# Calculated mean nearest-neighbour distance and band gap of sheets that contain carbon

In the table, 10 sheets that contain carbon appear with their mean nearest-neighbour distance and band gap. Each value was calculated with LDA in GPAW.

| crystal | form | mean nearest-neighbour distance (Å) | band gap (eV) |
|---|---|---|---|
| SiC | single layer | 1.77 | 2.5 |
| GaBCO | single layer | 1.76 | 1.4 |
| Si5C3 | single layer | 1.85 | 1.4 |
| NbSbC2 | single layer | 2.07 | 0.8 |
| InBCO | single layer | 1.86 | 0.7 |
| B4SeC2S | single layer | 1.70 | 0.7 |
| B2SeC | single layer | 1.72 | 0.4 |
| ScBCO | single layer | 1.80 | 0.3 |
| B2TeC | parallel, B over B | 1.78 | 0.0 |
| Nb2CS2 | single layer | 2.31 | 0.0 |

Comparing the columns for band gap and mean nearest-neighbour distance revealed no clear tendency in either direction.